In this section I turn to 13 crystals of four elements. Their band gap and mean nearest-neighbour distance, as listed below, come from calculations with revPBE that I carried out in GPAW. The mean atomic mass in the table is not a result of the calculations. It follows directly from the chemical formula.

| crystal | structure | mean atomic mass (u) | band gap (eV) | mean nearest-neighbour distance (Å) |
|---|---|---|---|---|
| InBSbAs | R3m | 81 | 0.000 | 2.307 |
| Y2MgAg2Sn | P3m1 | 89 | 0.000 | 2.928 |
| Si2Ge2PbC | P3m1 | 70 | 0.000 | 2.242 |
| Hf3AsPS3 | P-6 | 92 | 0.000 | 2.588 |
| Pb4TeSe2S | I4/mmm | 143 | 0.356 | 3.075 |
| ZnIn4HgS8 | F-43m | 70 | 0.690 | 2.559 |
| MgGeSeS | R3m | 52 | 1.056 | 2.685 |
| ZrTiSn2O6 | P4mm | 47 | 1.232 | 2.030 |
| Sr2TiPbO6 | Fm-3m | 53 | 1.642 | 2.182 |
| ScAlCu2O4 | P-3m1 | 33 | 1.687 | 1.927 |
| Rb2KFeF6 | Fm-3m | 38 | 1.796 | 2.306 |
| Al2GaInO6 | R3 | 33 | 2.872 | 1.946 |
| ZrHfSi2O8 | I-4m2 | 38 | 4.645 | 1.738 |

By and large, mean nearest-neighbour distance and mean atomic mass move in the same direction in this table. A counterexample: MgGeSeS (mean nearest-neighbour distance 2.685 Å, mean atomic mass 52 u) and InBSbAs (mean nearest-neighbour distance 2.307 Å, mean atomic mass 81 u). The mean nearest-neighbour distance of MgGeSeS is larger, yet its mean atomic mass is lower.

I find another exception in Rb2KFeF6 and Sr2TiPbO6. With a mean nearest-neighbour distance of 2.306 Å, Rb2KFeF6 exceeds Sr2TiPbO6 (2.182 Å), but the mean atomic mass of Rb2KFeF6, 38 u, is lower than the 53 u found for Sr2TiPbO6. The largest mean nearest-neighbour distance in the table belongs to Pb4TeSe2S and the smallest to ZrHfSi2O8. I should add that these calculations say nothing about whether each of these crystals can actually be made. Some are known only from calculations.